The table below summarises the layer spacing and mean nearest-neighbour distance of 16 sheets that contain selenium. All values were obtained from PET-OMat-S+D3(BJ) calculations performed in UPET.

```
crystal                            form  layer spacing (Å)  mean nearest-neighbour distance (Å)
WMoSe2S2                       2 layers               6.31                                2.443
Pt3Se5S                        3 layers               4.94                                2.471
GeSeS                          4 layers               5.97                                2.479
NbBiSe2S2                      3 layers               5.80                                2.534
Sn2SeS3                        3 layers               5.94                                2.608
In6Se5S                        2 layers               8.28                                2.624
SnSeS              parallel, Se over Sn               5.99                                2.642
InSe         parallel, Se over a hollow               8.30                                2.664
ZrHfSe4                        2 layers               6.07                                2.672
Sb2Se3                         4 layers               5.90                                2.685
Y2Se3                          2 layers               9.49                                2.793
ScSbTeSe2                      3 layers               9.56                                2.800
BiAsTeSe2       turned 180°, Te over Se              10.50                                2.830
InSb3Te3Se3                    2 layers               9.58                                2.856
Bi2TeSe2                       2 layers               9.78                                2.944
Sb2Te2Se        turned 180°, Se over Sb               9.91                                2.950
```

Of the crystals considered, BiAsTeSe2 has the largest layer spacing, at 10.50 Å, whereas Pt3Se5S has the smallest, at 4.94 Å. A larger layer spacing is, for the most part, accompanied by a larger mean nearest-neighbour distance.

Comparing WMoSe2S2 with Sb2Se3 illustrates a departure from the trend. With a layer spacing of 6.31 Å against 5.90 Å, WMoSe2S2 might be expected to follow the pattern, yet its mean nearest-neighbour distance of 2.443 Å is smaller than the 2.685 Å found for Sb2Se3. The mean layer spacing is 9.87 Å for the 5 crystals that contain tellurium and 6.64 Å for all others.